## Surface energy and mean nearest-neighbour distance of films that contain lead

The table below lists the surface energy and mean nearest-neighbour distance of 12 films that contain lead, all calculated with PET-OMAD-S in UPET.

| crystal | crystal structure | film | surface energy (J/m²) | mean nearest-neighbour distance (Å) |
|---|---|---|---|---|
| NaPb3(111) | Cu3Au type | 8.4 Å | 0.36 | 3.36 |
| Pb2Bi2Te5(010) | Cm | 12.7 Å | 0.14 | 3.00 |
| Pb3SeS2(001) | Immm | 19.0 Å | 0.49 | 2.87 |
| SnPb4Se5(11-20) | R-3m | 8.7 Å | 0.32 | 2.83 |
| Pb5Te2Se2S(010) | R3m | 4.4 Å | 0.25 | 2.83 |
| Pb5Se2S3(11-20) | R-3m | 8.5 Å | 0.34 | 2.77 |
| SiGe2Pb3(11-20) | P3m1 | 9.0 Å | 0.63 | 2.72 |
| TaPbSe2(11-20) | P-6m2 | 5.1 Å | 0.92 | 2.63 |
| GePbSeS(100) | Pmn2_1 | 8.0 Å | 0.29 | 2.58 |
| Ge2SnPb3C2(11-20) | P3m1 | 10.3 Å | 0.57 | 2.41 |
| GeSnPbC(11-20) | P3m1 | 8.1 Å | 0.56 | 2.29 |
| SnPbO2(11-20) | R3m | 5.7 Å | 0.11 | 2.13 |

There is no obvious link between surface energy and mean nearest-neighbour distance among these crystals. Of all entries, TaPbSe2(11-20) has the highest surface energy at 0.92 J/m², and SnPbO2(11-20) has the lowest surface energy at 0.11 J/m².